Calculated Young's modulus and band gap for crystals of space group C2

We calculate the Young's modulus and band gap of 11 crystals of space group C2 with r2SCAN, using the unnamed code, and collect the results below.

<table>
<tr><th>crystal</th><th>Young's modulus (GPa)</th><th>band gap (eV)</th></tr>
<tr><td>Ga6Sb2AsP3</td><td>114.00</td><td>0.77</td></tr>
<tr><td>Li2In4Bi2SeS3</td><td>41.22</td><td>0.00</td></tr>
<tr><td>Hf6Ta2Si2GeC</td><td>288.81</td><td>0.00</td></tr>
<tr><td>ScGaSi2O7</td><td>203.61</td><td>4.88</td></tr>
<tr><td>Ga6SbAs2P3</td><td>121.46</td><td>1.13</td></tr>
<tr><td>LuYTa2O8</td><td>203.93</td><td>4.65</td></tr>
<tr><td>Zn3SiGe2P6</td><td>139.11</td><td>0.65</td></tr>
<tr><td>Zn3Si2GeP6</td><td>142.54</td><td>0.89</td></tr>
<tr><td>Ge3SnSe8</td><td>28.41</td><td>1.93</td></tr>
<tr><td>In2Cu2Se3S</td><td>64.99</td><td>0.15</td></tr>
<tr><td>In2Cu2SeS3</td><td>70.08</td><td>0.29</td></tr>
</table>

The table shows no clear relation between the Young's modulus and the band gap. Averaged over the 3 crystals that contain indium, the band gap is 0.15 eV. The other crystals average 1.86 eV.